Computed band gaps of selected crystals of three elements

We calculated the band gaps of 11 crystals of three elements with TPSS, using VASP 6.6.1. The table shows the results. The crystal structures had been relaxed with PBEsol before these calculations. The mean atomic mass is taken from the formula, so it is not an output of the calculations.

| crystal | structure | mean atomic mass (u) | band gap (eV) |
|---|---|---|---|
| Al2Si2O7 | C2/c | 20.2 | 5.4 |
| Si5GeN8 | I-4 | 23.2 | 3.8 |
| AlInO3 | R3c | 38.0 | 2.6 |
| ZrNF | half-Heusler | 41.4 | 3.4 |
| YCuO2 | R-3m | 46.1 | 2.7 |
| Si4Ge5Pb | R3m | 68.3 | 0.0 |
| TaW3Si8 | Cmmm | 79.8 | 0.0 |
| InAlSb2 | F-43m | 96.3 | 0.7 |
| Zr3Cu4Pb2 | P-62m | 104.7 | 0.0 |
| TlIr2Ge2 | P-3m1 | 146.8 | 0.0 |
| LuAuSn | P6_3mc | 163.5 | 0.0 |

The 3 crystals that contain oxygen have a mean band gap of 3.6 eV, while the others have one of 1.0 eV. The mean atomic mass and the band gap tend to move in opposite directions: a higher mean atomic mass usually goes with a smaller band gap. InAlSb2 goes against this tendency: its mean atomic mass is higher than that of Si4Ge5Pb (96.3 u against 68.3 u), yet its band gap is larger (0.7 eV against 0.0 eV).